For this part of the report we calculated the mean nearest-neighbour distance, formation energy and density of 15 crystals that contain strontium using PBEsol in GPAW, and the results are collected in the table. Only the mean atomic mass is not a calculated result here. It follows from the formula alone.

| crystal | mean nearest-neighbour distance (Å) | mean atomic mass (u) | formation energy (eV/atom) | density (g/cm³) |
|---|---|---|---|---|
| SrSi2 (CdI2 type) | 2.65 | 47.93 | -0.4092 | 3.5 |
| SrZrTiPbO6 (Pmm2) | 2.05 | 52.99 | -2.8651 | 6.6 |
| BaSrSnPbO6 (F-43m) | 2.23 | 64.69 | -2.0015 | 7.4 |
| Sr3Zr2HfO9 (Cmmm) | 2.23 | 51.19 | -3.3516 | 6.1 |
| SrHfAl2O6 (R32) | 1.96 | 41.61 | -3.0559 | 6.8 |
| Sr2CaTeO6 (C2/m) | 2.08 | 43.89 | -2.4871 | 5.3 |
| SrPd2Ge2 (I4/mmm) | 2.68 | 89.14 | -0.7378 | 7.6 |
| Sr4Cl5F3 (P-43m) | 2.82 | 48.73 | -2.9245 | 3.4 |
| SrYCo4C4 (F222) | 2.06 | 46.03 | -0.1065 | 6.8 |
| BaSrTa2O6 (Amm2) | 2.16 | 68.28 | -2.7832 | 8.6 |
| SrAl2PbO6 (I-42m) | 2.00 | 44.48 | -2.3609 | 7.0 |
| CsSrBrCl2 (P4mm) | 3.00 | 74.27 | -2.2844 | 3.3 |
| BaSrZnAs2 (P3m1) | 2.86 | 88.03 | -0.7976 | 5.1 |
| SrCu5 (P6/mmm) | 2.58 | 67.56 | -0.0497 | 7.2 |
| Ba3SrTaNbO9 (P3m1) | 2.16 | 61.16 | -3.0072 | 6.6 |

Of all the crystals in the table, CsSrBrCl2 has the largest mean nearest-neighbour distance (3.00 Å) and SrHfAl2O6 the smallest (1.96 Å). When we compare the mean atomic mass with the mean nearest-neighbour distance, we see that a higher mean atomic mass usually comes with a larger mean nearest-neighbour distance. This does not hold for BaSrTa2O6 and Sr4Cl5F3, though: the mean atomic mass of BaSrTa2O6 is higher (68.28 u compared with 48.73 u), yet its mean nearest-neighbour distance is smaller than that of Sr4Cl5F3 (2.16 Å compared with 2.82 Å).